**Distance to the site's neighbours and change in volume per atom across oxygen-doped crystals**

The table collects PBE results from VASP 6.6.1 for the distance to the site's neighbours and change in volume per atom of 18 oxygen-doped crystals.

| crystal | crystal structure | defect | mean distance to neighbours (Å) | change in volume (%) |
|---|---|---|---|---|
| AlGa3AsN3 | P3m1 | O-doped, cell of 32 atoms | 2.066 | 1.3 |
| HfMoC | P3m1 | O-doped, cell of 27 atoms | 2.253 | 0.0 |
| AlGaPN | P3m1 | O-doped, cell of 36 atoms | 2.157 | 1.2 |
| ZrHfTiN3 | P3m1 | O-doped, cell of 24 atoms | 2.327 | 0.1 |
| Al3P2N | P3m1 | O-doped, cell of 24 atoms | 1.751 | 6.5 |
| YScInN3 | Cmcm | O-doped, cell of 24 atoms | 2.436 | 0.5 |
| CrF3 | R-3c | O-doped, cell of 32 atoms | 1.785 | -1.0 |
| Al2PN | P3m1 | O-doped, cell of 36 atoms | 2.195 | 1.9 |
| AlIn2N3 | P3m1 | O-doped, cell of 36 atoms | 2.187 | 0.9 |
| Y2Sc2InN5 | C2/m | O-doped, cell of 30 atoms | 2.427 | -0.2 |
| TaNb4CN4 | P-6m2 | O-doped, cell of 40 atoms | 2.273 | 0.1 |
| MnCoF4 | Cmm2 | O-doped, cell of 24 atoms | 1.907 | -2.5 |
| YB2C2 | P4/mbm | O-doped, cell of 30 atoms | 1.920 | 3.1 |
| WMoN2 | P3m1 | O-doped, cell of 32 atoms | 2.289 | 0.4 |
| Na2HCl | C2/m | O-doped, +0.5% biaxial strain in the (10-10) plane, cell of 36 atoms | 2.518 | -1.6 |
| TaNbC2 | P-6m2 | O-doped, cell of 32 atoms | 2.224 | 0.0 |
| Al3B2As3P2 | R3m | O-doped, cell of 30 atoms | 1.638 | -4.1 |
| Si2GeN4 | I-42d | O-doped, cell of 28 atoms | 1.922 | 1.8 |

Of all crystals listed, O-doped Na2HCl shows the largest distance to the site's neighbours, at 2.518 Å, while O-doped Al3B2As3P2 shows the smallest, at 1.638 Å. Knowing the distance to the site's neighbours of a crystal here says little about its change in volume per atom.